# Calculated band gaps of crystals that contain oxygen

Here we summarize LDA calculations in ABINIT of the band gaps for 8 crystals that contain oxygen. We took the structures as relaxed with r2SCAN and did not relax them again. Only the mean atomic mass is not a calculated result. It is obtained from the chemical formula.

```json
[
  {"crystal": "BaO (P6_3/mmc)", "mean atomic mass (u)": 76.7, "band gap (eV)": 2.05},
  {"crystal": "SnO (rock salt)", "mean atomic mass (u)": 67.4, "band gap (eV)": 0.00},
  {"crystal": "Cd2BiSbO6 (R3)", "mean atomic mass (u)": 65.2, "band gap (eV)": 1.66},
  {"crystal": "TaSbO5 (P2/m)", "mean atomic mass (u)": 54.7, "band gap (eV)": 0.82},
  {"crystal": "SrSnO3 (Imma)", "mean atomic mass (u)": 50.9, "band gap (eV)": 1.74},
  {"crystal": "Zr2HfTiO8 (C222)", "mean atomic mass (u)": 44.7, "band gap (eV)": 2.94},
  {"crystal": "SiO2 (Pccn)", "mean atomic mass (u)": 20.0, "band gap (eV)": 5.52},
  {"crystal": "SiO2 (Cc)", "mean atomic mass (u)": 20.0, "band gap (eV)": 5.55}
]
```

The band gap and the mean atomic mass tend to move in opposite directions, so a larger band gap usually comes with a lower mean atomic mass. The trend does not hold for BaO and TaSbO5. With 2.05 eV against 0.82 eV, BaO has the larger band gap, and still its mean atomic mass, at 76.7 u, is higher than that of TaSbO5, at 54.7 u. The band gap spans from 0.00 eV for SnO to 5.55 eV for SiO2 (Cc). LDA tends to underestimate band gaps compared with measurements.